The outward shift of the neighbours, defect formation energy and maximum shift of a host atom of 13 point defects in crystals that contain germanium were calculated with r2SCAN in VASP, and the results are collected in the following table.

```json
[
  {"crystal": "WMo3Si4Ge4", "crystal structure": "P4mm", "defect": "W-on-Mo antisite (next to 5 Ge and 5 Si), cell of 24 atoms", "mean outward shift of neighbours (Å)": 0.00, "defect formation energy (eV)": 0.57, "max. shift of a host atom (Å)": 0.00},
  {"crystal": "Si4GeSnN8", "crystal structure": "Pm", "defect": "Ge-on-Si antisite (site 1 of 4), cell of 28 atoms", "mean outward shift of neighbours (Å)": 0.08, "defect formation energy (eV)": 2.34, "max. shift of a host atom (Å)": 0.09},
  {"crystal": "SiGe3O8", "crystal structure": "Immm", "defect": "O vacancy (site 3 of 3), cell of 35 atoms", "mean outward shift of neighbours (Å)": -0.08, "defect formation energy (eV)": 5.07, "max. shift of a host atom (Å)": 0.10},
  {"crystal": "ZnGeP2", "crystal structure": "I-42d", "defect": "Zn vacancy, cell of 31 atoms", "mean outward shift of neighbours (Å)": -0.13, "defect formation energy (eV)": 3.38, "max. shift of a host atom (Å)": 0.13},
  {"crystal": "ScAuGe", "crystal structure": "P6_3mc", "defect": "Sc vacancy, cell of 35 atoms", "mean outward shift of neighbours (Å)": -0.05, "defect formation energy (eV)": 2.56, "max. shift of a host atom (Å)": 0.16},
  {"crystal": "Hf2GeSnO8", "crystal structure": "Pmmm", "defect": "Hf vacancy (site 2 of 3), cell of 23 atoms", "mean outward shift of neighbours (Å)": 0.13, "defect formation energy (eV)": 18.14, "max. shift of a host atom (Å)": 0.19},
  {"crystal": "CrGeTe3", "crystal structure": "–", "defect": "Cr vacancy, sheet, cell of 29 atoms", "mean outward shift of neighbours (Å)": 0.19, "defect formation energy (eV)": 3.01, "max. shift of a host atom (Å)": 0.20},
  {"crystal": "Si4Ge3", "crystal structure": "Cm", "defect": "Si vacancy (site 2 of 8), cell of 27 atoms", "mean outward shift of neighbours (Å)": -0.15, "defect formation energy (eV)": 3.06, "max. shift of a host atom (Å)": 0.22},
  {"crystal": "Ru4Si3Ge", "crystal structure": "R3", "defect": "Ru-on-Ge antisite, cell of 32 atoms", "mean outward shift of neighbours (Å)": -0.03, "defect formation energy (eV)": 2.25, "max. shift of a host atom (Å)": 0.24},
  {"crystal": "Li2AuGe", "crystal structure": "F-43m", "defect": "Li vacancy (next to 4 Ge and 4 Li), cell of 31 atoms", "mean outward shift of neighbours (Å)": -0.15, "defect formation energy (eV)": 1.04, "max. shift of a host atom (Å)": 0.24},
  {"crystal": "SiGe3", "crystal structure": "P-6m2", "defect": "Ge vacancy (next to 1 Ge and 3 Si), cell of 31 atoms", "mean outward shift of neighbours (Å)": -0.09, "defect formation energy (eV)": 3.39, "max. shift of a host atom (Å)": 0.31},
  {"crystal": "SiGeSn2", "crystal structure": "P-4m2", "defect": "Si vacancy, cell of 31 atoms", "mean outward shift of neighbours (Å)": -0.46, "defect formation energy (eV)": 1.47, "max. shift of a host atom (Å)": 0.47},
  {"crystal": "Si4Ge3Sn", "crystal structure": "Pmm2", "defect": "Sn vacancy, cell of 31 atoms", "mean outward shift of neighbours (Å)": -0.37, "defect formation energy (eV)": 3.07, "max. shift of a host atom (Å)": 0.63}
]
```

The defect formation energy does not follow the outward shift of the neighbours in any obvious way here. The defect formation energy ranges from 0.57 eV for the W-on-Mo antisite in WMo3Si4Ge4 up to 18.14 eV for the Hf vacancy in Hf2GeSnO8. We treat the defects as neutral and take their energies for atoms exchanged with the pure elements.